**A computational survey of band gaps in crystals of space group Pnma that contain phosphorus**

Using SIESTA at the PBE level, I obtained the band gaps for 9 crystals of space group Pnma that contain phosphorus, as tabulated below. The geometries come from an earlier relaxation with PBEsol, not from the method used for the properties. Note on the mass column: these values follow from the formulas and were not computed. I note that PBE typically underestimates band gaps relative to measurement.

```
crystal  band gap (eV)  mean atomic mass (u)
ZrRuP             0.00                    74
ZrP2              0.00                    51
FeP               0.00                    43
RuP               0.00                    66
LiHgPO4           1.89                    43
LiMnPO4           2.23                    22
LiCdPO4           3.43                    31
LiZnPO4           4.43                    24
LiMgPO4           5.69                    18
```

The band gap decreases monotonically in the series LiZnPO4 4.43 eV, LiCdPO4 3.43 eV, LiHgPO4 1.89 eV. In general, the mean atomic mass is lower where the band gap is larger, although the trend is not strict. An exception is found for LiCdPO4 and LiMnPO4: the band gap of LiCdPO4 is larger (3.43 eV against 2.23 eV), yet its mean atomic mass is higher (31 u against 22 u).